Calculated values, revPBE+D3(BJ) in GPAW: mean nearest-neighbour distance and minimum direct gap for 7 single layers, one row per crystal.

| crystal | mean nearest-neighbour distance (Å) | minimum direct gap (eV) |
|---|---|---|
| Sb4Te3Se2S | 2.88 | 1.0 |
| Bi4Te3Se2S | 2.96 | 1.3 |
| Ga2TeSe | 2.52 | 1.3 |
| ZnPbTe2 | 2.76 | 1.5 |
| GaInSe2 | 2.57 | 1.8 |
| CdSnO2 | 2.22 | 2.4 |
| MgSnO2 | 2.06 | 3.2 |

- The minimum direct gap and the mean nearest-neighbour distance tend to move in opposite directions in this table, although a few rows break the pattern.
- Compare ZnPbTe2 and Ga2TeSe. The minimum direct gap of ZnPbTe2 is larger (1.5 eV against 1.3 eV), and still its mean nearest-neighbour distance is larger (2.76 Å against 2.52 Å).
- Mean minimum direct gap: 1.3 eV over the 4 crystals that contain tellurium, 2.5 eV over all others.